**Results for crystals that contain calcium: band gaps**

This table gives the band gaps of 10 crystals that contain calcium as calculated with HSE06@PBE in GPAW. The structures used here had been relaxed beforehand with a different method, PBE. The column of mean atomic mass comes from the formula, not from the calculations.

```
crystal      structure  band gap (eV)  mean atomic mass (u)
Ca2MgZn3O6          R3          3.313                    33
Ca4Se3SO12          Pm          5.330                    31
CaNbAsO6          P312          4.108                    34
RbCa2Nb3O10     P4/mmm          3.545                    38
Na2CaOF2        P4/mmm          3.769                    23
CaSO4           Pmn2_1          7.565                    23
SrCaHgSn         I-4m2          0.477                   112
CaAl4PbSe8        P422          3.285                    70
CaAs2H4O8          P-1          5.683                    21
CsCa2Nb3O10     P4/mmm          3.532                    41
```

The largest band gap in this set belongs to CaSO4 (7.565 eV) and the smallest to SrCaHgSn (0.477 eV). In most pairs of crystals, the one with the higher mean atomic mass has the smaller band gap. RbCa2Nb3O10 and Ca2MgZn3O6 go against this tendency: RbCa2Nb3O10 has the higher mean atomic mass (38 u against 33 u), yet its band gap is larger, 3.545 eV against 3.313 eV.

Calculations of this kind do not show whether all of these crystals can be made, and some of them exist only on paper.